Calculated values of band gaps: crystals that contain nitrogen

The table lists the band gaps of 7 crystals that contain nitrogen, calculated with PBEsol0 in PySCF. All structures used here had previously been relaxed with PBEsol. Unlike the other columns, the mean atomic mass is fixed by the formula and was not calculated.

```
crystal            mean atomic mass (u)  band gap (eV)
AlN (wurtzite)                    20.49            6.3
GaAlN2 (P3m1)                     31.18            4.8
ScN (zinc blende)                 29.48            4.3
ScAlN2 (P-4m2)                    24.99            4.0
ScAlIn2N4 (P3m1)                  44.70            2.6
Sc2GaN3 (P-3m1)                   33.61            2.6
ScGaIn2N4 (P3m1)                  50.04            2.2
```

- The band gap is largest for AlN, at 6.3 eV, and smallest for ScGaIn2N4, at 2.2 eV.
- Crystals with a higher mean atomic mass generally have a smaller band gap, though not without exception.
- Compare GaAlN2 and ScAlN2: the mean atomic mass is higher for GaAlN2 (31.18 u as opposed to 24.99 u), yet the band gap of GaAlN2 is larger, at 4.8 eV against 4.0 eV.
- Crystals that contain aluminium, of which there are 4, have a mean band gap of 4.4 eV. The rest average 3.0 eV.